For 15 crystals that contain tin, the formation energies were calculated with PBE+D3(BJ) using GPAW 26.7.0, and the results are collected in the table below. The mean atomic mass column is taken from the formula rather than from the calculations.

\begin{tabular}{lrrr}
\hline
crystal & structure & mean atomic mass (u) & formation energy (eV/atom) \\
\hline
GeSn3Te8 & P2/m & 120.80 & -0.11 \\
Mo3SnTe8 & Pm & 118.95 & -0.14 \\
Pt2SnSe6 & P-3m1 & 109.19 & -0.37 \\
Sn2TeSe3 & P3m1 & 100.32 & -0.15 \\
SnTeS & Pm & 92.79 & -0.28 \\
GeSn3Se8 & P-3m1 & 88.38 & -0.31 \\
SnSbF & P-6m2 & 86.49 & -0.79 \\
Re3SnSe2S6 & Pm & 85.64 & -0.32 \\
TiSn3Se6S2 & P-3m1 & 78.50 & -0.58 \\
HfSn3Se3S5 & Pm & 77.65 & -0.73 \\
W2Sn2SeS7 & P3m1 & 75.71 & -0.47 \\
WSnS4 & P2\_1/m & 71.80 & -0.57 \\
VSn3Se4S4 & P-3m1 & 70.93 & -0.50 \\
HfSnS4 & C2/m & 70.91 & -1.07 \\
HfSn3S8 & Cm & 65.92 & -0.81 \\
\hline
\end{tabular}

The formation energy and the mean atomic mass broadly move together: crystals with a higher formation energy mostly show a higher mean atomic mass. Compare W2Sn2SeS7 with SnSbF: the former has the higher formation energy, at -0.47 eV/atom against -0.79 eV/atom, but its mean atomic mass of 75.71 u is lower than the 86.49 u of SnSbF. A second departure from the trend is found for VSn3Se4S4 and HfSn3Se3S5. Although the formation energy of VSn3Se4S4 is higher (-0.50 eV/atom compared with -0.73 eV/atom), its mean atomic mass is lower, at 70.93 u against 77.65 u for HfSn3Se3S5. GeSn3Te8 tops the table for formation energy with -0.11 eV/atom, while HfSnS4 comes last with -1.07 eV/atom. The 3 crystals that contain hafnium have a mean formation energy of -0.87 eV/atom, compared with -0.38 eV/atom for the rest.